# Point defects in crystals that contain scandium: maximum gap near the Fermi level and defect formation energy

All values in the table were calculated with PBE using CP2K 2026.2. They cover the maximum gap near the Fermi level and defect formation energy of 9 point defects in crystals that contain scandium.

| crystal | crystal structure | defect | max. gap near the Fermi level (eV) | defect formation energy (eV) |
|---|---|---|---|---|
| Sc2AlInO6 | R3 | Al-on-In antisite, cell of 40 atoms | 3.67 | −3.28 |
| Cs2KScCl6 | Fm-3m | K-on-Cs antisite, cell of 30 atoms | 4.01 | 0.48 |
| ScAlInN3 | P3m1 | H interstitial, cell of 25 atoms | 1.66 | 2.01 |
| ScFe2BiO6 | R3 | Bi vacancy, cell of 39 atoms | 0.39 | 2.91 |
| ScGaN2 | R-3m | Ga-on-Sc antisite, cell of 28 atoms | 1.81 | 3.85 |
| LaScNb2O8 | I-4 | Cu interstitial, cell of 25 atoms | 1.75 | 4.33 |
| ScGa3O6 | Cm | O vacancy (next to 2 Ga and 1 Sc), cell of 29 atoms | 1.66 | 4.65 |
| ScAgS2 | R3m | Sc vacancy, cell of 27 atoms | 1.44 | 7.57 |
| ScN | rock salt | Sc vacancy, cell of 31 atoms | 0.38 | 9.19 |

Defect formation energy and maximum gap near the Fermi level mostly move in opposite directions in this set. Compare the O vacancy in ScGa3O6 and the Bi vacancy in ScFe2BiO6: defect formation energy 4.65 eV and 2.91 eV, maximum gap near the Fermi level 1.66 eV and 0.39 eV. Despite the higher defect formation energy, the O vacancy in ScGa3O6 has the larger maximum gap near the Fermi level. The Ga-on-Sc antisite in ScGaN2 and the H interstitial in ScAlInN3 also depart from the trend. The defect formation energy of the Ga-on-Sc antisite in ScGaN2 is higher, 3.85 eV compared with 2.01 eV, but its maximum gap near the Fermi level of 1.81 eV is larger than the 1.66 eV of the H interstitial in ScAlInN3. The highest defect formation energy belongs to the Sc vacancy in ScN and the lowest defect formation energy to the Al-on-In antisite in Sc2AlInO6.